I calculated the change in volume per atom and substitution energy of 8 niobium-doped crystals with PET-MAD-S 1.6, using UPET, and put the results in the table below.

```
crystal   crystal structure                      defect  change in volume (%)  substitution energy (eV)
HfTiB4               P6/mmm  Nb-doped, cell of 24 atoms                   1.0                     0.775
TiMoSi4                F222  Nb-doped, cell of 36 atoms                   0.9                    -0.432
WSi4C5                  R3m  Nb-doped, cell of 40 atoms                   0.7                    -0.894
W4Mo                   R-3m  Nb-doped, cell of 35 atoms                   0.4                    -0.155
TiTa3C3                 R3m  Nb-doped, cell of 28 atoms                   0.2                     0.033
HfN               rock salt  Nb-doped, cell of 54 atoms                  -0.1                     1.150
ZrHfSbAs             P6_3mc  Nb-doped, cell of 32 atoms                  -0.7                     1.616
ZrCuSiAs             P4/nmm  Nb-doped, cell of 32 atoms                  -1.1                     1.205
```

Crystals with a larger change in volume per atom mostly have a lower substitution energy, though not in every case. One case that doesn't fit is Nb-doped HfTiB4 compared with Nb-doped WSi4C5. The change in volume per atom of Nb-doped HfTiB4 is 1.0 % and that of Nb-doped WSi4C5 is 0.7 %, but the substitution energy of Nb-doped HfTiB4 (0.775 eV) is higher than the -0.894 eV of Nb-doped WSi4C5. The defect energies are for neutral defects, with atoms exchanged with the pure elements.